Table of lattice parameter a, formation energy and shear modulus for a set of crystals of the CsCl type

The table below lists the lattice parameter a, formation energy and shear modulus of 14 crystals of the CsCl type, as calculated with PET-MAD-S 1.6 in UPET 0.3.1. The column for mean atomic mass requires no calculation, since it is determined by the formula.

| crystal | a (Å) | formation energy (eV/atom) | shear modulus (GPa) | mean atomic mass (u) |
|---|---|---|---|---|
| SiSn | 3.4652 | 0.68 | 5 | 73 |
| CuHg | 3.1882 | 0.19 | 19 | 132 |
| CdCu | 3.1551 | 0.05 | 29 | 88 |
| LaMg | 3.9823 | -0.13 | 16 | 82 |
| LiAg | 3.1486 | -0.17 | 13 | 57 |
| TaMo | 3.2261 | -0.21 | 76 | 138 |
| ZnAu | 3.1482 | -0.22 | 20 | 131 |
| TiZn | 3.1290 | -0.23 | 29 | 57 |
| LaAg | 3.7959 | -0.26 | 8 | 123 |
| InRh | 3.2074 | -0.52 | 50 | 109 |
| AlRu | 2.9807 | -0.71 | 108 | 64 |
| AlPd | 3.0514 | -0.90 | 55 | 67 |
| AlIr | 2.9978 | -1.05 | 118 | 110 |
| KBr | 3.9848 | -2.05 | 7 | 60 |

A larger lattice parameter a is, for the most part, accompanied by a lower shear modulus. The comparison of TaMo with ZnAu runs against this tendency. Although the lattice parameter a of TaMo is larger, at 3.2261 Å compared with 3.1482 Å, its shear modulus of 76 GPa is higher than the 20 GPa of ZnAu. A further exception is found for InRh and LiAg. The lattice parameter a of InRh is larger (3.2074 Å against 3.1486 Å), yet its shear modulus is higher than that of LiAg (50 GPa against 13 GPa).